### Calculated ionisation energy, minimum direct gap and electron affinity of films with (110) faces

This table holds calculated ionisation energy, minimum direct gap and electron affinity for 18 films with (110) faces. I ran the calculations in SIESTA at the LDA level. I had relaxed the crystal structures with r2SCAN before these calculations.

| crystal | crystal structure | film | ionisation energy (eV) | minimum direct gap (eV) | electron affinity (eV) |
|---|---|---|---|---|---|
| Sr2SeS(110) | P4/mmm | 9.3 Å | 4.321 | 2.51 | 1.81 |
| TaRhO4(110) | I4_1md | 9.5 Å | 6.672 | 0.42 | 6.38 |
| NbN(110) | I4_1md | 17.5 Å | 2.916 | 0.30 | 2.67 |
| AlN(110) | rock salt | 10.0 Å | 4.771 | 1.26 | 3.57 |
| ScNiSb(110) | half-Heusler | 12.8 Å | 3.847 | 0.18 | 3.67 |
| Ga2SeS(110) | Pmn2_1 | 10.4 Å | 5.671 | 1.43 | 4.25 |
| ZrTiO4(110) | C2/m | 11.0 Å | 7.273 | 3.24 | 4.08 |
| Mg2SeS(110) | P4/mmm | 10.6 Å | 5.578 | 2.30 | 3.28 |
| Ge3C2(110) | Imm2 | 11.4 Å | 4.785 | 0.27 | 4.58 |
| SnSiO4(110) | C222_1 | 15.4 Å | 8.533 | 2.74 | 5.98 |
| BN(110) | zinc blende | 15.3 Å | 6.995 | 2.86 | 4.59 |
| Ge2N2O(110) | Cmc2_1 | 4.9 Å | 6.748 | 2.18 | 4.81 |
| CaBrCl(110) | P2/m | 7.1 Å | 7.020 | 4.51 | 2.51 |
| Pb2TeSe(110) | P4mm | 9.5 Å | 4.896 | 0.62 | 4.28 |
| IrO2(110) | I4_1/amd | 5.5 Å | 5.811 | 0.18 | 5.65 |
| LiGe2N3(110) | Cmc2_1 | 14.3 Å | 5.876 | 2.63 | 3.30 |
| NaLiSiH6(110) | F-43m | 5.0 Å | 4.910 | 2.13 | 2.86 |
| GaN(110) | zinc blende | 6.4 Å | 5.984 | 1.80 | 4.31 |

I find that a larger minimum direct gap usually goes with a higher ionisation energy here. The tendency does not hold for Sr2SeS(110) and TaRhO4(110). The minimum direct gap of Sr2SeS(110) is larger (2.51 eV against 0.42 eV), but its ionisation energy (4.321 eV) is lower than that of TaRhO4(110) (6.672 eV).